For 15 crystals that contain silicon, the c-axis phonon-limited hole mobility at 300 K, density and mean nearest-neighbour distance were calculated with r2SCAN using VASP 6.6.1, and the results are given in the table. The mobility also draws on other calculations: HSE06 bands from VASP, and GGA electron–phonon couplings from Quantum ESPRESSO.

```
crystal          c-axis phonon-limited hole mobility at 300 K (cm²/(V s))  density (g/cm³)  mean nearest-neighbour distance (Å)
Si7Sn (P-4m2)                                                      2356.4            3.016                                2.394
SiGe (P-6m2)                                                       2050.5            3.923                                2.380
SiGe3 (P-4m2)                                                      1759.5            4.616                                2.422
SiGe5 (P3m1)                                                       1430.6            4.854                                2.426
BSi2As (I-42d)                                                      911.0            3.631                                2.117
Si7Ge (P-4m2)                                                       754.5            2.739                                2.362
Si2BP (I-42d)                                                       724.6            2.681                                2.083
SiTe2 (I-42d)                                                       226.6            4.534                                2.529
BeSiN2 (I-42d)                                                       68.6            3.240                                1.749
HfSiC2 (P6_3mc)                                                      55.3            7.325                                1.965
GaSiCN (P3m1)                                                        53.6            4.768                                1.854
InSiCN (P3m1)                                                        45.7            5.559                                1.895
TiSi2C3 (P3m1)                                                       37.4            3.447                                1.910
AlSiP (P3m1)                                                         23.0            2.327                                2.335
ZrSiC2 (P6_3mc)                                                      11.3            4.444                                1.954
```

Crystals with a larger mean nearest-neighbour distance tend to have a higher c-axis phonon-limited hole mobility at 300 K as well. Counter to the trend, AlSiP shows a c-axis phonon-limited hole mobility at 300 K of 23.0 cm²/(V s), which is lower than the 68.6 cm²/(V s) found for BeSiN2, even though AlSiP has the larger mean nearest-neighbour distance (2.335 Å against 1.749 Å). The tendency is also broken by SiTe2 and SiGe. The mean nearest-neighbour distance of SiTe2 (2.529 Å) is larger than that of SiGe (2.380 Å), but the c-axis phonon-limited hole mobility at 300 K of SiTe2 (226.6 cm²/(V s)) is lower than the 2050.5 cm²/(V s) reported for SiGe. The crystals SiGe and Si7Ge have nearly the same mean nearest-neighbour distance (2.380 Å and 2.362 Å) but clearly different c-axis phonon-limited hole mobilities at 300 K (2050.5 cm²/(V s) and 754.5 cm²/(V s)).